The volume per atom and formation energy of crystals of space group Pm

I used the unnamed code with r2SCAN to calculate the volume per atom and formation energy for 15 crystals of space group Pm. The table gives the values I obtained.

```
crystal,volume per atom (Å³),formation energy (eV/atom)
MgCd5Te6,35.0,-0.647
SiGe4Sn2Pb,27.5,0.150
Si3Ge5,21.7,0.026
Si5GeP8,20.5,0.006
Fe2Te3Se,20.1,-0.093
ScZrAg3Hg3,19.9,-0.169
ZrHfTi2Si3Ge,16.4,-0.798
AlCu3Ag3Sn,15.5,0.035
TiTaSi2,15.1,-0.382
Ni5Pd3Si2Ge6,14.1,-0.330
Ni2PdPtSi3Ge,13.8,-0.483
CoNi2RuGe4,13.6,-0.217
Al3Ga2InN6,11.5,-0.991
GdY3Al4O12,10.2,-3.629
Li6AsPO8,10.0,-2.337
```

Crystals with a larger volume per atom mostly have a higher formation energy as well, though this is a tendency and not a strict rule. An example that breaks the pattern is MgCd5Te6 compared with AlCu3Ag3Sn. Its volume per atom (35.0 Å³) is larger than that of AlCu3Ag3Sn (15.5 Å³), and still its formation energy (-0.647 eV/atom) is lower than the 0.035 eV/atom of AlCu3Ag3Sn.

These results do not show that each crystal can be made. Some of them exist only on paper.